The table below lists gap between filled and empty levels, defect formation energy, outward shift of the neighbours and maximum shift of a host atom for 19 selenium vacancies in crystals that contain sulfur, all calculated with r2SCAN+D3(BJ) in VASP.

| crystal | crystal structure | defect | gap between filled and empty levels (eV) | defect formation energy (eV) | mean outward shift of neighbours (Å) | max. shift of a host atom (Å) |
|---|---|---|---|---|---|---|
| ZrHf3Se3S5 | Pm | Se vacancy (site 3 of 3), cell of 35 atoms | 0.00 | 3.73 | 0.3 | 0.371 |
| W2Mo2Se7S | Pm | Se vacancy (site 4 of 7), cell of 23 atoms | 0.59 | 3.25 | -0.1 | 0.081 |
| Mo2TeSeS2 | P3m1 | Se vacancy, cell of 23 atoms | 0.00 | 3.24 | 0.0 | 0.037 |
| Mo4Te2Se3S3 | Pm | Se vacancy (site 2 of 3), cell of 23 atoms | 0.12 | 3.21 | -0.1 | 0.067 |
| W2TeSe2S | P3m1 | Se vacancy (site 1 of 2), cell of 23 atoms | 0.52 | 3.20 | -0.1 | 0.140 |
| Ga4Se3S | P3m1 | Se vacancy (site 1 of 3), cell of 31 atoms | 0.51 | 3.18 | -0.2 | 0.191 |
| WMoSe3S | P3m1 | Se vacancy (site 2 of 3), cell of 23 atoms | 0.69 | 3.15 | -0.1 | 0.095 |
| W4Se3S5 | Cm | Se vacancy (site 2 of 3), cell of 23 atoms | 0.57 | 3.14 | -0.1 | 0.086 |
| WMoSe2S2 | Cm | Se vacancy (site 2 of 4), cell of 23 atoms | 0.38 | 3.09 | -0.1 | 0.070 |
| MoSeS | P-6m2 | Se vacancy, cell of 23 atoms | 0.39 | 2.92 | 0.0 | 0.062 |
| WSeS | Pm | Se vacancy (site 4 of 4), cell of 23 atoms | 0.63 | 2.92 | -0.1 | 0.098 |
| W2SeS3 | P-3m1 | Se vacancy, cell of 35 atoms | 0.42 | 2.77 | -0.1 | 0.077 |
| TiSn2Se2S4 | P3m1 | Se vacancy (next to 3 Ti), cell of 35 atoms | 0.00 | 2.29 | 0.3 | 0.288 |
| TiSnSe2S2 | P3m1 | Se vacancy (next to 3 Ti), cell of 23 atoms | 0.00 | 2.28 | 0.3 | 0.290 |
| Hf2Sn2Se5S3 | Pm | Se vacancy (site 4 of 5), cell of 23 atoms | 0.00 | 2.12 | 0.1 | 0.407 |
| HfSnSe3S | P3m1 | Se vacancy (site 2 of 3), cell of 23 atoms | 0.64 | 1.73 | 0.0 | 0.606 |
| Sb8Se5S7 | Pm | Se vacancy (site 3 of 5), cell of 39 atoms | 1.12 | 1.60 | -0.2 | 0.781 |
| GeSnSe2S2 | C2/m | Se vacancy, cell of 35 atoms | 0.00 | 1.56 | 0.2 | 0.348 |
| TiSnSeS3 | P3m1 | Se vacancy, cell of 23 atoms | 0.15 | 1.51 | 0.0 | 0.647 |

By and large, the gap between filled and empty levels is smaller for crystals whose outward shift of the neighbours is larger. Not every crystal follows the trend. For the Se vacancy in HfSnSe3S the outward shift of the neighbours is 0.0 Å, larger than the -0.1 Å of the Se vacancy in Mo4Te2Se3S3, and still its gap between filled and empty levels (0.64 eV) is larger than that of the Se vacancy in Mo4Te2Se3S3 (0.12 eV). Averaged over the 3 crystals that contain titanium, the gap between filled and empty levels is 0.05 eV, compared with 0.41 eV for the rest.